# Calculated values of elastic constant C33, mean nearest-neighbour distance, elastic constant C44 and maximum zone-centre phonon frequency without LO shift for crystals that contain zinc

Using UPET, we computed the elastic constant C33, mean nearest-neighbour distance, elastic constant C44 and maximum zone-centre phonon frequency without LO shift of 15 crystals that contain zinc at the PET-OMat-S level. The results are listed in the table.

| crystal | C33 (GPa) | mean nearest-neighbour distance (Å) | C44 (GPa) | max. phonon at Γ, no LO shift (cm⁻¹) |
|---|---|---|---|---|
| ZnSiN2 (R3m) | 336.4 | 1.79 | 77.27 | 984 |
| ZnSi2GeP4 (I-4) | 50.8 | 2.31 | 12.93 | 457 |
| Mn3ZnF8 (P-42m) | 139.2 | 2.10 | 12.25 | 452 |
| ZnAl3Co12 (P4/mmm) | 198.6 | 2.52 | 90.36 | 342 |
| Zn8Se3S5 (P3m1) | 122.0 | 2.38 | 26.66 | 320 |
| ZnCd5Se3S3 (P3m1) | 87.6 | 2.56 | 15.08 | 297 |
| ZnCd7Te4S4 (R3m) | 77.0 | 2.63 | 12.44 | 296 |
| Zn3TeS2 (I-4m2) | 78.5 | 2.43 | 33.12 | 290 |
| MgZn2Se2S (P-3m1) | 120.4 | 2.65 | 34.08 | 285 |
| MgZnSe2 (P3m1) | 89.0 | 2.51 | 16.59 | 280 |
| ZnFe2Co (P4/mmm) | 205.8 | 2.56 | 102.95 | 273 |
| MgZnTeSe (R3m) | 74.8 | 2.57 | 14.73 | 257 |
| SrZnGaPt (R3m) | 76.7 | 2.74 | 15.25 | 193 |
| ZnCd3Te4 (P3m1) | 67.6 | 2.80 | 12.70 | 169 |
| ZnAu5 (R32) | 169.6 | 2.91 | 18.82 | 144 |

- Values of the elastic constant C44 span the interval between 12.25 GPa, found for Mn3ZnF8, and 102.95 GPa, found for ZnFe2Co.
- For the majority of entries, a crystal whose elastic constant C44 is higher than that of another also has a higher elastic constant C33.
- This trend is not without exceptions. SrZnGaPt has a higher elastic constant C44 than Mn3ZnF8 (15.25 GPa against 12.25 GPa), yet its elastic constant C33 is lower (76.7 GPa against 139.2 GPa).